I have now computed change in volume per atom and maximum gap near the Fermi level for 13 point defects in crystals that contain carbon with PBE, running GPAW 26.7.0, and the results are collected in the following table.

\begin{tabular}{lrrrr}
\hline
crystal & crystal structure & defect & change in volume (\%) & max. gap near the Fermi level (eV) \\
\hline
NaLiC2 & C2 & Ba-doped, cell of 24 atoms & 8.817 & 2.844 \\
Si3SnC4 & P3m1 & P-doped, cell of 32 atoms & 3.420 & 0.519 \\
GeSnC2 & P3m1 & 12.5\% Sb & 2.001 & 0.936 \\
ZrSiC2 & P3m1 & 11.1\% Ga & 1.164 & 0.372 \\
Si7GeC8 & P3m1 & 4.76\% Ga & 0.979 & 1.708 \\
SiC & P6\_3mc & 4.17\% Ga & 0.963 & 1.729 \\
Ti2Si3C5 & P3m1 & Ta-doped, cell of 30 atoms & 0.837 & 0.806 \\
C & diamond & B-doped, cell of 54 atoms & 0.589 & 3.893 \\
SiSnC2 & P3m1 & In-doped, cell of 36 atoms & 0.033 & 1.028 \\
Al4C3 & C2/m & Ge-doped, +1.2\% biaxial strain in the (11-20) plane, cell of 28 atoms & -0.024 & 1.164 \\
Si2GeC & I-42d & P-doped, cell of 32 atoms & -1.266 & 0.302 \\
Cs4PdPtC4 & P-3m1 & 25\% Ba & -6.018 & 1.215 \\
SnC & zinc blende & 12.5\% B & -8.100 & 0.658 \\
\hline
\end{tabular}

As far as these results go, there is no clear link between maximum gap near the Fermi level and change in volume per atom. Of the crystals in the table, Ba-doped NaLiC2 has the largest change in volume per atom (8.817 %) and SnC with 12.5% B the smallest change in volume per atom (−8.100 %).